## Calculated volume per atom, elastic constant C13 and formation energy of crystals of space group P-4m2 that contain selenium

The table lists the volume per atom, elastic constant C13 and formation energy of 6 crystals of space group P-4m2 that contain selenium, calculated with r2SCAN in VASP 6.6.1. No calculation is needed for the mean atomic mass, which follows from the formula.

```json
[
  {"crystal": "InCuSe2", "volume per atom (Å³)": 24.59, "C13 (GPa)": 52.71, "mean atomic mass (u)": 84.1, "formation energy (eV/atom)": -0.559},
  {"crystal": "MgHgSe2", "volume per atom (Å³)": 27.84, "C13 (GPa)": 44.13, "mean atomic mass (u)": 95.7, "formation energy (eV/atom)": -0.845},
  {"crystal": "Al3CuAs2Se2", "volume per atom (Å³)": 22.23, "C13 (GPa)": 56.87, "mean atomic mass (u)": 56.5, "formation energy (eV/atom)": -0.686},
  {"crystal": "CsKMgSe2", "volume per atom (Å³)": 34.23, "C13 (GPa)": 17.37, "mean atomic mass (u)": 70.9, "formation energy (eV/atom)": -1.020},
  {"crystal": "TlCuSe2", "volume per atom (Å³)": 25.75, "C13 (GPa)": 46.12, "mean atomic mass (u)": 106.5, "formation energy (eV/atom)": -0.299},
  {"crystal": "HgCdSe2", "volume per atom (Å³)": 29.29, "C13 (GPa)": 45.59, "mean atomic mass (u)": 117.7, "formation energy (eV/atom)": -0.492}
]
```

Of the crystals listed, Al3CuAs2Se2 has the highest elastic constant C13, at 56.87 GPa, and CsKMgSe2 the lowest elastic constant C13, at 17.37 GPa. On the whole, the volume per atom falls as the elastic constant C13 rises, though not in every case.

The tendency does not hold for HgCdSe2 and MgHgSe2: the elastic constant C13 of HgCdSe2 is higher (45.59 GPa against 44.13 GPa), but its volume per atom, 29.29 Å³, is larger than that of MgHgSe2, 27.84 Å³. For the 3 crystals that contain copper, the elastic constant C13 averages 51.90 GPa. The remaining crystals average 35.70 GPa.